Table of point defects in crystals that contain cobalt with their maximum atomic spin moment and distance to the site's neighbours

This covers 13 point defects in crystals that contain cobalt. The maximum atomic spin moment and distance to the site's neighbours in the table were all obtained from PBE calculations in VASP 6.6.1.

```
crystal     crystal structure                                            defect  max. spin moment of an atom (μB)  mean distance to neighbours (Å)
BaCo2As2               I4/mmm                                            10% Zn                               0.6                            2.479
Co3Sn2S2                 R-3m                                            25% Sb                               0.6                            2.748
Co2Ni2SiGe                 Pm                                            25% Pt                               0.6                            2.658
CoSi                CsCl type                        Fe-doped, cell of 32 atoms                               1.1                            2.403
Fe3CoB4                    Pm                                           6.25% P                               1.4                            1.982
YCo4Si                  P-6m2                                          16.7% Bi                               1.5                            2.569
Al2Co                   P-3m1                                          12.5% Zn                               1.5                            2.675
LiCo2                P6_3/mmc                                          12.5% Ni                               1.7                            2.406
Co2NiIr                  P3m1                                          11.1% Li                               1.7                            2.605
Co                        hcp  4.17% Fe, −3% biaxial strain in the (0001) plane                               2.5                            2.462
TiCrCo4                 F-43m                        Zr-doped, cell of 24 atoms                               2.7                            2.834
Fe3Co5                   Pmm2                                          16.7% Ru                               2.7                            2.499
Fe2Co3Ni3               P-4m2                                          8.33% Pd                               2.8                            2.562
```

There's no clear trend linking the distance to the site's neighbours to the maximum atomic spin moment among these crystals. Of all the crystals listed, Zr-doped TiCrCo4 has the largest distance to the site's neighbours and Fe3CoB4 with 6.25% P the smallest distance to the site's neighbours: 2.834 Å and 1.982 Å, respectively.